Here you will find 12 crystals that contain manganese, each with its density, elastic constant C11, volume per atom and maximum zone-centre phonon frequency without LO shift. None of these values are measured. They come from PET-OMat-S calculations run in UPET.

| crystal | structure | density (g/cm³) | C11 (GPa) | volume per atom (Å³) | max. phonon at Γ, no LO shift (cm⁻¹) |
|---|---|---|---|---|---|
| NbMnC | I-4m2 | 7.0 | 323 | 12.6 | 768 |
| Mn3CoN | R3m | 7.3 | 240 | 10.8 | 710 |
| Ba2MnCrO6 | P-3m1 | 5.5 | 114 | 14.4 | 640 |
| Mn3Co3Ni2N2 | P-4m2 | 7.8 | 271 | 10.4 | 631 |
| BaMnO2 | R-3m | 5.8 | 116 | 16.1 | 415 |
| Mn4SiGe3 | R3 | 7.3 | 229 | 13.2 | 378 |
| MnAl2ReSn2 | P-4m2 | 8.0 | 168 | 18.4 | 299 |
| Mn3Ni5 | Im-3m | 8.0 | 145 | 11.8 | 288 |
| MnGaCo2 | Heusler | 8.7 | 279 | 11.5 | 260 |
| MnHgTe2 | R3m | 6.2 | 56 | 34.2 | 174 |
| MnGaNiSn | F-43m | 7.8 | 56 | 16.2 | 167 |
| MnNiGeSn | F-43m | 7.7 | 54 | 16.5 | 155 |

NbMnC has the highest elastic constant C11 in the table, at 323 GPa. The lowest elastic constant C11 belongs to MnNiGeSn, at 54 GPa. The elastic constant C11 and the volume per atom mostly move in opposite directions: a higher elastic constant C11 usually comes with a smaller volume per atom. NbMnC and Mn3CoN are an example where the tendency fails: the elastic constant C11 of NbMnC is higher (323 GPa against 240 GPa), and still its volume per atom, 12.6 Å³, is larger than the 10.8 Å³ found for Mn3CoN.